### Computed maximum atomic spin moment, work function and surface energy of films that contain silver

In this experiment 7 films that contain silver were calculated with PBE in Quantum ESPRESSO 7.5, and their maximum atomic spin moment, work function and surface energy are set out below.

```
crystal         crystal structure    film  max. spin moment of an atom (μB)  work function (eV)  surface energy (J/m²)
NiAg2Pd(110)                 Pmmm   4.6 Å                               0.7                 4.9                   1.01
Mn2NiAg(110)               P4/mmm   4.1 Å                               3.8                 4.2                   1.33
NiAg(11-20)               WC type   5.5 Å                               0.6                 4.3                   1.10
CrAgSe2(11-20)                R3m   5.6 Å                               2.9                 5.0                   0.47
CoCu3Ag(010)                 Imm2   5.5 Å                               1.9                 4.5                   1.43
Ag2Ru(111)           antifluorite  14.4 Å                               1.7                 4.8                   0.81
CoCuAg(010)                P2_1/m   4.0 Å                               1.9                 4.3                   1.30
```

CoCu3Ag(010) shows the highest surface energy in the table (1.43 J/m²), CrAgSe2(11-20) the lowest (0.47 J/m²). Sorting the table by work function shows the surface energy decreasing for the most part. An exception is CoCu3Ag(010): its work function is larger than that of NiAg(11-20) (4.5 eV against 4.3 eV), yet its surface energy is higher (1.43 J/m² against 1.10 J/m²).